This table brings together 14 crystals that contain copper and reports their elastic constant C11, bulk modulus and volume per atom, which we compute with EAM in LAMMPS.

| crystal | structure | C11 (GPa) | bulk modulus (GPa) | volume per atom (Å³) |
|---|---|---|---|---|
| Al2CuAg2 | R3m | 163.0 | 104.9 | 16.0 |
| AlCuAg | P3m1 | 180.6 | 120.2 | 15.4 |
| TiCuW | P4/nmm | 225.0 | 145.9 | 15.4 |
| CuAgPt2 | P4/mmm | 264.1 | 214.7 | 14.2 |
| CoCu2Ag | R3m | 182.7 | 128.1 | 13.3 |
| AlCu2Pt | P-3m1 | 166.4 | 92.9 | 13.2 |
| Al2Cu5Pt | R-3m | 173.9 | 98.1 | 12.9 |
| Fe5Cu3 | I4/mmm | 205.4 | 119.8 | 12.0 |
| Fe7Cu | Fm-3m | 115.0 | 109.3 | 11.9 |
| Fe4CoNi2Cu | P4/mmm | 242.0 | 136.1 | 11.5 |
| Co2NiCu3 | P4/mmm | 265.4 | 146.4 | 11.4 |
| Co2Ni3Cu3 | P4mm | 271.6 | 148.6 | 11.3 |
| Co2NiCu | R3m | 277.7 | 159.0 | 11.2 |
| CoNi2Cu | R-3m | 287.3 | 160.6 | 11.2 |

Crystals with a higher bulk modulus tend to have a higher elastic constant C11 as well. CuAgPt2 and Co2Ni3Cu3 run against this trend: CuAgPt2 has the higher bulk modulus (214.7 GPa against 148.6 GPa), yet its elastic constant C11 is lower, 264.1 GPa against 271.6 GPa.